Calculated minimum direct gaps for crystals of three elements

Table of minimum direct gaps, calculated with LAK in VASP 6.6.1, covering 16 crystals of three elements. These calculations use geometries relaxed earlier with PBE+D3(BJ). Mean atomic masses were taken from the formulae and are not outputs of the runs.

```
crystal   structure  mean atomic mass (u)  minimum direct gap (eV)
AlB5N6          R32                  13.8                      4.5
AlB3N4         Imm2                  14.4                      3.4
AlB5N6        P-6m2                  13.8                      3.4
TaInCl8          P2                  57.9                      3.1
AlBN2         P-6m2                  16.5                      2.6
InAgCl4        C2/m                  60.7                      2.5
TiCdCl6          C2                  46.6                      2.4
ZrHfI8           P2                 128.5                      2.2
AgNO2          Imm2                  38.5                      2.1
ZrHf2S6         R-3                  71.2                      2.0
ZrSeS          P3m1                  67.4                      1.6
W2Se3S           Cm                 106.1                      1.5
Sn5Se7S3         Cm                  82.8                      1.3
SiSn3Se8      P-3m1                  84.7                      1.2
Ga3InTe4       P3m1                 104.3                      1.0
ZrTiS4        P-3m1                  44.6                      0.7
```

AlB5N6 (R32) has the largest minimum direct gap, at 4.5 eV. ZrTiS4 has the smallest, at 0.7 eV. Where the minimum direct gap is larger, the mean atomic mass tends to be lower. The trend fails for ZrHfI8 and ZrTiS4. Although the minimum direct gap of ZrHfI8 is larger (2.2 eV, against 0.7 eV), its mean atomic mass is higher, at 128.5 u against 44.6 u. For the 4 entries that contain boron, the mean minimum direct gap comes to 3.5 eV, against 1.8 eV for the others.